The following table gives the surface energy, maximum atomic spin moment and work function of 11 films that contain vanadium. Every value in it was calculated with PBE in GPAW.

| crystal | crystal structure | film | surface energy (J/m²) | max. spin moment of an atom (μB) | work function (eV) |
|---|---|---|---|---|---|
| VAl3(100) | I4/mmm | 7.5 Å | 1.9 | 1.0 | 4.46 |
| TiVO4(100) | P-42_1m | 9.2 Å | 0.5 | 1.4 | 5.65 |
| VFeB2(010) | Amm2 | 7.5 Å | 3.6 | 1.8 | 4.44 |
| VMnP(100) | P4/nmm | 3.5 Å | 2.2 | 3.2 | 4.34 |
| VAg3(111) | Cu3Au type | 9.5 Å | 1.0 | 2.7 | 4.34 |
| VO2(100) | P4_2/mnm | 9.2 Å | 0.5 | 1.3 | 5.80 |
| VGeO4(010) | Cmmm | 9.7 Å | 0.4 | 1.2 | 5.42 |
| TaVO4(100) | Cmmm | 13.2 Å | 0.9 | 1.9 | 4.39 |
| VWO4(010) | Cmmm | 3.4 Å | 0.8 | 2.0 | 4.86 |
| VF2(001) | rutile | 8.2 Å | 1.0 | 2.6 | 2.54 |
| VPt3(111) | Cu3Au type | 9.0 Å | 1.7 | 1.2 | 5.22 |

- At one end of the range in maximum atomic spin moment stands VMnP(100) with 3.2 μB, at the other VAl3(100) with 1.0 μB.
- If I compare two crystals from the table, the one with the larger maximum atomic spin moment more often than not has the smaller work function.
- Compare TiVO4(100) and VAl3(100). The maximum atomic spin moment is 1.4 μB for TiVO4(100) and 1.0 μB for VAl3(100), the work function 5.65 eV and 4.46 eV. Here the crystal with the larger maximum atomic spin moment has the larger work function, contrary to the trend.